For 7 crystals that contain nitrogen, formation energy and mean nearest-neighbour distance were calculated with r2SCAN+D4 in VASP and are tabulated below. Mean atomic masses come directly from the formulas, not from the calculations.

| crystal | structure | formation energy (eV/atom) | mean nearest-neighbour distance (Å) | mean atomic mass (u) |
|---|---|---|---|---|
| Si3N4 | Fd-3m | -1.248 | 1.80 | 20.04 |
| Zn2BrN | P3m1 | -0.355 | 2.08 | 56.17 |
| CsSN | Amm2 | -0.064 | 2.08 | 59.66 |
| InN | wurtzite | -0.182 | 2.16 | 64.41 |
| Al4As3N | Amm2 | -0.585 | 2.18 | 43.34 |
| LuN | rock salt | -2.305 | 2.36 | 94.49 |
| InN | WC type | 0.383 | 2.36 | 64.41 |

A larger mean nearest-neighbour distance mostly goes with a higher mean atomic mass. One case against the tendency is Al4As3N versus CsSN: mean nearest-neighbour distance 2.18 Å against 2.08 Å, but mean atomic mass 43.34 u against 59.66 u, so the mean atomic mass of Al4As3N is lower.